Below are 9 crystals that contain titanium. For each, the mean nearest-neighbour distance, density and formation energy were calculated. The calculations used r2SCAN in the unnamed code.

| crystal | structure | mean nearest-neighbour distance (Å) | density (g/cm³) | formation energy (eV/atom) |
|---|---|---|---|---|
| MgTiO3 | R3c | 1.89 | 3.9 | −3.22 |
| TiZnCS | R3m | 2.03 | 4.0 | −0.29 |
| SrTiO3 | I4/mcm | 2.10 | 5.1 | −3.46 |
| Ti3WSi8 | Cm | 2.48 | 5.4 | −0.38 |
| Ti3Al5Co4 | Pm | 2.53 | 5.3 | −0.31 |
| TiTaAl5W | P4/mmm | 2.76 | 7.2 | −0.25 |
| TiTa | Cmmm | 2.82 | 10.8 | 0.08 |
| TiAg3 | P6_3/mmc | 2.88 | 8.9 | 0.14 |
| TiTa | R-3m | 2.94 | 10.6 | 0.14 |

In most pairs of crystals, the one with the higher density also has the larger mean nearest-neighbour distance. Ti3WSi8 is an exception. Its density is higher than that of Ti3Al5Co4, 5.4 g/cm³ against 5.3 g/cm³. Yet its mean nearest-neighbour distance is smaller, 2.48 Å against 2.53 Å. The density is highest for TiTa (Cmmm) and lowest for MgTiO3. The values are 10.8 g/cm³ and 3.9 g/cm³. The crystals that contain tantalum number 3. They have a mean density of 9.5 g/cm³. For the rest it is 5.4 g/cm³.